This table reports calculated band gaps for 9 crystals of space group P-43m. The calculations used LDA in FLEUR. Structural relaxation preceded the calculations and was carried out with r2SCAN. The mean atomic mass is not a result of the calculations but follows directly from the chemical formula.

```
crystal   band gap (eV)  mean atomic mass (u)
Zn3BeTe4            1.5                    89
Al4As3P             1.2                    45
AlB3P4              0.9                    23
Cd4Se3S             0.4                    90
Si7Ge               0.3                    34
Ga4C                0.0                    58
Be3CuS4             0.0                    27
BeCu3S4             0.0                    41
In4SbP3             0.0                    84
```

The mean atomic mass shows no systematic dependence on the band gap among these crystals. For the 3 crystals that contain sulfur, the band gap averages 0.1 eV. The other crystals average 0.7 eV.